**Mean nearest-neighbour distance, electron affinity and minimum direct gap across films with (110) faces that contain arsenic**

We calculated the mean nearest-neighbour distance, electron affinity and minimum direct gap for 12 films with (110) faces that contain arsenic, using r2SCAN in GPAW, and collected the results in the table that follows.

| crystal | crystal structure | film | mean nearest-neighbour distance (Å) | electron affinity (eV) | minimum direct gap (eV) |
|---|---|---|---|---|---|
| LiMgAs(110) | half-Heusler | 11.0 Å | 2.6226 | 2.881 | 1.9 |
| InAs(110) | zinc blende | 8.6 Å | 2.6219 | 3.980 | 1.2 |
| MgSnAs2(110) | I-42d | 8.6 Å | 2.5741 | 4.273 | 1.3 |
| TiRhAs(110) | half-Heusler | 8.2 Å | 2.4656 | 3.968 | 0.2 |
| Al7Sb2As5(110) | – | 14 Å, Sb at the surface | 2.4620 | 4.351 | 1.3 |
| GaAs(110) | zinc blende | 10.0 Å | 2.4427 | 4.119 | 1.5 |
| AlAs(110) | zinc blende | 12.0 Å | 2.4391 | 4.229 | 2.0 |
| Ti2Rh2AsP(110) | – | 8 Å, P at the surface | 2.4373 | 3.846 | 0.2 |
| Al7As5P2(110) | – | 14 Å, P at the surface | 2.4070 | 4.429 | 1.7 |
| BeSiAs2(110) | I-42d | 11.3 Å | 2.2653 | 4.737 | 1.3 |
| Al7As5N2(110) | – | 14 Å, N at the surface | 2.2338 | 4.431 | 0.3 |
| BAs(110) | zinc blende | 8.4 Å | 2.0353 | 4.704 | 1.6 |

If you sort by electron affinity, the mean nearest-neighbour distances tend to drop as you go, so a larger electron affinity mostly goes with a smaller mean nearest-neighbour distance. Compare MgSnAs2(110) with Ti2Rh2AsP(110). The electron affinity is larger for MgSnAs2(110) (4.273 eV against 3.846 eV), but the mean nearest-neighbour distance of MgSnAs2(110) is larger (2.5741 Å against 2.4373 Å).